For 8 crystals with the Heusler structure, the Fermi velocity, lattice parameter a, density and density of states near the Fermi level were calculated with PBEsol, using VASP, and are given in the following table.

```
crystal	mean Fermi velocity (×10⁵ m/s)	a (Å)	density (g/cm³)	DOS within 0.2 eV of the Fermi level (states/eV per atom)
HfGaPd2	4.472	6.3347	12.047	0.6
HfAlPd2	4.679	6.3472	10.866	0.6
TiGaFe2	1.973	5.7506	8.008	0.9
HfInPd2	4.605	6.4985	12.250	0.6
TiTaFe2	3.499	5.9460	10.759	0.8
InCuPd2	8.026	6.2153	10.822	0.4
Al2CoAg	5.301	6.0004	6.787	0.6
TaFe2W	3.088	6.0030	14.630	0.9
```

The highest Fermi velocity in the table belongs to InCuPd2, with 8.026 ×10⁵ m/s, and the lowest to TiGaFe2, with 1.973 ×10⁵ m/s. Crystals with a higher density of states near the Fermi level tend to have a lower Fermi velocity.

The mean Fermi velocity is 2.853 ×10⁵ m/s over the 3 crystals that contain iron and 5.417 ×10⁵ m/s over the remaining ones. Along HfAlPd2 4.679 ×10⁵ m/s, HfGaPd2 4.472 ×10⁵ m/s, HfInPd2 4.605 ×10⁵ m/s, where only one element changes by descending one group of the periodic table, the Fermi velocity neither rises nor falls consistently.